Here are the electron affinity and band gap I calculated for 10 films with (11-20) faces that contain oxygen, using PBE+D3 as implemented in CP2K. The geometries come from an earlier relaxation with PBEsol, not from these calculations.

```
crystal	crystal structure	film	electron affinity (eV)	band gap (eV)
LaAgO2(11-20)	R-3m	3.8 Å	1.831	2.8
LaAlO3(11-20)	R-3c	8.0 Å	2.425	3.8
Mg2ZnO3(11-20)	P-3m1	9.0 Å	3.340	1.4
MgZnO2(11-20)	P3m1	8.2 Å	3.554	2.2
Mg2Zn2Se3O(11-20)	–	8 Å, O at the surface	3.748	1.7
AlInCu2O4(11-20)	P-3m1	7.7 Å	4.185	0.2
MgZn3O4(11-20)	P3m1	8.1 Å	4.206	1.7
AlInCdO4(11-20)	R3m	8.3 Å	4.678	1.3
AlInO3(11-20)	R3c	5.2 Å	4.872	1.7
CdO(11-20)	wurtzite	7.3 Å	5.163	0.8
```

Of all the crystals in the table, CdO(11-20) has the largest electron affinity, at 5.163 eV, while LaAgO2(11-20) has the smallest, at 1.831 eV. The electron affinity and the band gap broadly run against each other here, so that a larger electron affinity usually comes with a smaller band gap. Not every pair fits, though. AlInO3(11-20) has an electron affinity of 4.872 eV and AlInCu2O4(11-20) one of 4.185 eV, so AlInO3(11-20) is the one with the larger electron affinity, and still its band gap of 1.7 eV is larger than the 0.2 eV of AlInCu2O4(11-20). Mg2Zn2Se3O(11-20) and Mg2ZnO3(11-20) go against it too, since Mg2Zn2Se3O(11-20) has the larger electron affinity (3.748 eV against 3.340 eV) and yet its band gap is larger than that of Mg2ZnO3(11-20) (1.7 eV against 1.4 eV).